Computed density of states near the Fermi level, density and volume per atom for crystals that contain nitrogen

The table we put together listed the density of states near the Fermi level, density and volume per atom of 12 crystals that contain nitrogen, all calculated with PBEsol in VASP 6.6.1.

```
crystal     structure  DOS within 0.2 eV of the Fermi level (states/eV per atom)  density (g/cm³)  volume per atom (Å³)
HfTaVN3          P3m1                                                       0.56           12.371                  10.1
Ti2Nb2VN5        I4mm                                                       0.51            6.894                   9.7
ZrTi2MoN4      P4/mmm                                                       0.50            6.908                  10.2
HfTiVN3          P3m1                                                       0.48            9.083                   9.7
TiNb3N4         Pm-3m                                                       0.47            7.763                  10.2
Hf4TiN5          R-3m                                                       0.32           12.618                  10.9
Zr2HfNb2N5         Cm                                                       0.32            9.142                  11.2
TaMo2CN2           Cm                                                       0.29           11.130                  10.3
AlSbPN           P3m1                                                       0.28            4.251                  18.9
GaIn2AsN2        P3m1                                                       0.23            6.368                  17.5
TaNb3As2N2         Cm                                                       0.20            9.608                  13.8
AlB3As2N2        P3m1                                                       0.04            4.503                  10.9
```

When we lined up density of states near the Fermi level against volume per atom, the crystals with a higher density of states near the Fermi level mostly had a smaller volume per atom, though not in every case. One exception was AlSbPN against AlB3As2N2. AlSbPN had the higher density of states near the Fermi level (0.28 states/eV per atom against 0.04 states/eV per atom), yet its volume per atom was larger, 18.9 Å³ against 10.9 Å³. Averaged over the 3 crystals that contain arsenic, the density of states near the Fermi level came to 0.16 states/eV per atom, and over the rest to 0.41 states/eV per atom. For density of states near the Fermi level, the range ran from 0.04 states/eV per atom for AlB3As2N2 up to 0.56 states/eV per atom for HfTaVN3.